For 18 crystals of space group C2/m that contain chlorine, we calculated the band gaps with HSE06@PBE, running GPAW 26.7.0. Here is what came out. The crystal structures were relaxed beforehand with PBE+D3(BJ). We did not calculate the mean atomic mass. It is simply worked out from the formula.

| crystal | mean atomic mass (u) | band gap (eV) |
|---|---|---|
| HgH4C4N2Cl2 | 27.04 | 3.8 |
| AlCl3 | 33.33 | 6.6 |
| CaMg2Cl6 | 33.49 | 6.6 |
| CaMgCl4 | 34.36 | 6.5 |
| Mg2ZnCl6 | 36.30 | 6.1 |
| Mg2BrCl3 | 39.14 | 6.5 |
| AlAgCl4 | 46.11 | 4.5 |
| MgCdCl4 | 46.42 | 5.2 |
| YCl3 | 48.81 | 6.1 |
| ZnCdCl4 | 53.27 | 5.0 |
| ZnCd2Cl6 | 55.88 | 4.9 |
| LiBiCl4 | 59.62 | 3.7 |
| Zr2Cd2P3Cl3 | 60.65 | 1.6 |
| InAgCl4 | 60.75 | 3.3 |
| Zn3Bi2S2Cl8 | 64.12 | 3.7 |
| Cd2HgCl6 | 70.90 | 3.8 |
| Cd3Bi2S2Cl8 | 73.53 | 3.7 |
| Hg3Bi2S2Cl8 | 91.16 | 4.0 |

The mean band gap is 6.2 eV among the 5 crystals that contain magnesium and 4.2 eV among those that don't. Where the band gap is larger, the mean atomic mass is usually lower. YCl3 and HgH4C4N2Cl2 go against this. The band gap of YCl3 is larger (6.1 eV versus 3.8 eV), but its mean atomic mass, 48.81 u, is higher than the 27.04 u of HgH4C4N2Cl2. Whether all of these crystals can be made is not something these calculations tell us, and some are known only on paper.